Below are the lattice parameter a, minimum direct gap and maximum zone-centre phonon frequency without LO shift of 8 crystals of space group Pbam. They come from PBEsol calculations in the unnamed plane-wave code.

| crystal | a (Å) | minimum direct gap (eV) | max. phonon at Γ, no LO shift (cm⁻¹) |
|---|---|---|---|
| Nb2O5 | 5.654 | 2.553 | 985 |
| Zn2SiO4 | 4.917 | 2.351 | 793 |
| Mg2SnO4 | 5.171 | 2.911 | 675 |
| Ca2SnO4 | 5.729 | 2.887 | 600 |
| Ca2PtO4 | 5.710 | 1.371 | 591 |
| Cd2SnO4 | 5.571 | 0.501 | 587 |
| Pb3O4 | 6.796 | 1.568 | 494 |
| Nb2S5 | 6.001 | 0.402 | 484 |

Lattice parameter a and maximum zone-centre phonon frequency without LO shift mostly run in opposite directions. A larger lattice parameter a usually comes with a lower maximum zone-centre phonon frequency without LO shift. An exception is Nb2O5. Its lattice parameter a of 5.654 Å is larger than the 5.171 Å of Mg2SnO4. Its maximum zone-centre phonon frequency without LO shift of 985 cm⁻¹ is higher than the 675 cm⁻¹ of Mg2SnO4.

The lattice parameter a of Nb2O5 (5.654 Å) is close to that of Ca2SnO4 (5.729 Å). The maximum zone-centre phonon frequency without LO shift, however, is 985 cm⁻¹ for Nb2O5 and 600 cm⁻¹ for Ca2SnO4. The lattice parameter a is largest for Pb3O4, at 6.796 Å, and smallest for Zn2SiO4, at 4.917 Å.